The table gives the estimated Vickers hardness, effective hole mass and transverse speed of sound of 6 crystals that contain indium, all of which I computed at the LDA level using VASP 6.6.1. These calculations do not show whether all of these crystals can be made, and some of them exist only on paper.

| crystal | estimated Vickers hardness (GPa) | hole mass (mₑ) | transverse speed of sound (km/s) |
|---|---|---|---|
| AlGaIn2N4 (Pm) | 12 | 0.36 | 3.6 |
| Al2Ga2InP5 (Imm2) | 7 | 0.26 | 3.5 |
| Al3In3As5P (P3m1) | 5 | 0.13 | 2.7 |
| Al2Ga2InAs5 (Imm2) | 6 | 0.13 | 2.8 |
| AlIn4As2P3 (R3m) | 5 | 0.10 | 2.6 |
| InAlSb2 (P-4m2) | 4 | 0.09 | 2.2 |

Crystals with a larger effective hole mass tend to have a higher transverse speed of sound as well. I find a mean effective hole mass of 0.25 mₑ for the 3 crystals that contain gallium, and of 0.11 mₑ for all others.